# Calculated effective hole mass, band gap and density for crystals of space group Cm that contain phosphorus

For 7 crystals of space group Cm that contain phosphorus, the effective hole mass, band gap and density given here come from AM05 calculations run in SIESTA 5.4.2.

```
crystal    hole mass (mₑ)  band gap (eV)  density (g/cm³)
Al5AsP4              0.36          1.427              2.6
Al2GaAsP2            0.35          1.378              3.4
AlGa2P3              0.30          1.480              3.5
Al2AsP               0.28          1.422              3.0
Ga8SbAsP6            0.19          0.593              4.5
Ga5AsP4              0.18          1.458              4.3
In5AsP4              0.09          0.425              4.8
```

A higher density generally goes with a smaller effective hole mass across these crystals. The tendency does not hold for Al2GaAsP2 and Al2AsP. With a higher density (3.4 g/cm³ against 3.0 g/cm³), Al2GaAsP2 still has a larger effective hole mass (0.35 mₑ against 0.28 mₑ). Among these crystals, the highest density belongs to In5AsP4 and the lowest density to Al5AsP4.